## The distance to the site's neighbours and change in volume per atom of bismuth-doped crystals

The values in the table were not taken from experiment but calculated with PBE+D3(BJ) in the unnamed plane-wave code: they gave the distance to the site's neighbours and change in volume per atom of 11 bismuth-doped crystals.

| crystal | crystal structure | defect | mean distance to neighbours (Å) | change in volume (%) |
|---|---|---|---|---|
| ReMo3S8 | Pmm2 | Bi-doped, cell of 24 atoms | 2.62 | 5.273 |
| NbWO4 | P-6m2 | Bi-doped, cell of 24 atoms | 2.58 | 11.260 |
| Sb2Se3 | Pnma | Bi-doped, cell of 40 atoms | 3.05 | 0.888 |
| NbWTe2Se2 | P3m1 | Bi-doped, cell of 24 atoms | 2.91 | 3.792 |
| HfTe2 | CdI2 type | Bi-doped, −2% biaxial strain in the (0001) plane, cell of 27 atoms | 2.99 | 0.070 |
| TaWSe2S2 | P3m1 | Bi-doped, cell of 24 atoms | 2.90 | 1.558 |
| HfSe2 | CdI2 type | Bi-doped, cell of 27 atoms | 3.00 | 0.360 |
| HfSnS4 | P-3m1 | Bi-doped, cell of 24 atoms | 2.70 | 1.826 |
| PbI2 | P6_3mc | Bi-doped, cell of 24 atoms | 3.19 | 0.522 |
| Ga2In2TeSe3 | R3m | Bi-doped, cell of 32 atoms | 2.69 | 1.441 |
| WMo3Se6S2 | Cm | Bi-doped, cell of 24 atoms | 2.71 | 5.167 |

Of all entries, Bi-doped NbWO4 had the largest change in volume per atom (11.260 %) and Bi-doped HfTe2 the smallest change in volume per atom (0.070 %). As a rule, though not without exceptions, the crystals with the larger change in volume per atom were those with the smaller distance to the site's neighbours. This did not hold for Bi-doped NbWTe2Se2 and Bi-doped Ga2In2TeSe3. Although the change in volume per atom was larger for Bi-doped NbWTe2Se2 (3.792 %) than for Bi-doped Ga2In2TeSe3 (1.441 %), the distance to the site's neighbours of Bi-doped NbWTe2Se2 (2.91 Å) was larger than that of Bi-doped Ga2In2TeSe3 (2.69 Å). Averaged over the 4 crystals that contain tungsten, the change in volume per atom was 5.444 %. The remaining crystals averaged 1.483 %.